For this exercise we calculated the mean nearest-neighbour distance and minimum optical phonon frequency of 10 elemental crystals with optB86b-vdW, using VASP 6.6.1, and collected the results in the table.

| crystal | structure | mean nearest-neighbour distance (Å) | min. optical phonon at Γ (cm⁻¹) |
|---|---|---|---|
| C | R-3m | 1.424 | 21.28 |
| S | P3_221 | 2.092 | 134.25 |
| Si | P6_3/mmc | 2.357 | 98.33 |
| Se | P3_221 | 2.457 | 122.03 |
| Pd | hcp | 2.739 | 65.73 |
| Pt | hcp | 2.748 | −25.15 |
| Ag | hcp | 2.892 | 69.19 |
| Te | P3_221 | 2.922 | 81.01 |
| Sn | I4_1/amd | 3.046 | 43.09 |
| Zr | hcp | 3.166 | 71.92 |

The mean nearest-neighbour distance does not follow the minimum optical phonon frequency in any recognisable way in this set. The minimum optical phonon frequency ranges from −25.15 cm⁻¹ for Pt to 134.25 cm⁻¹ for S.

The phonon frequencies listed here include negative numbers. These should be read as imaginary frequencies, which mean that this form of the structure is not stable.